This table gives calculated change in volume per atom, distance to the site's neighbours and substitution energy for 10 tin-doped crystals. The calculations used SevenNet-l3i5 and were run in SevenNet 0.13.0.

```
crystal,crystal structure,defect,change in volume (%),mean distance to neighbours (Å),substitution energy (eV)
AlN,wurtzite,"Sn-doped, cell of 48 atoms",1.918,2.0928,4.2
LuAl2GaO6,R3,"Sn-doped, cell of 40 atoms",2.820,2.1551,2.3
SrLiTiH6,F-43m,"Sn-doped, cell of 36 atoms",0.888,1.9406,2.0
GaHO2,Pmn2_1,"Sn-doped, cell of 32 atoms",5.370,2.1961,1.9
Al2Ga4As3P3,Pm,"Sn-doped, cell of 24 atoms",3.316,2.6196,1.8
GaInAsP,R3m,"Sn-doped, cell of 32 atoms",1.987,2.6992,1.1
Rb2Sc2Bi2S,I4/mmm,"Sn-doped, cell of 35 atoms",0.135,3.0688,0.6
Ga3AlAs4,Pm-3m,"Sn-doped, cell of 32 atoms",2.037,2.8352,0.5
PtGe,Pnma,"Sn-doped, cell of 32 atoms",1.262,2.7290,0.1
Al2Ir,P4/mmm,"Sn-doped, cell of 24 atoms",-2.439,2.9467,-0.2
```

- Of all entries, Sn-doped Rb2Sc2Bi2S has the largest distance to the site's neighbours (3.0688 Å) and Sn-doped SrLiTiH6 the smallest distance to the site's neighbours (1.9406 Å).
- On the whole, the distance to the site's neighbours drops as the substitution energy rises, though not in every case.
- Sn-doped Rb2Sc2Bi2S and Sn-doped PtGe go against this. Sn-doped Rb2Sc2Bi2S has the higher substitution energy (0.6 eV against 0.1 eV), yet its distance to the site's neighbours is larger (3.0688 Å against 2.7290 Å).

The defects are neutral. Their energies are for atoms exchanged with the pure elements.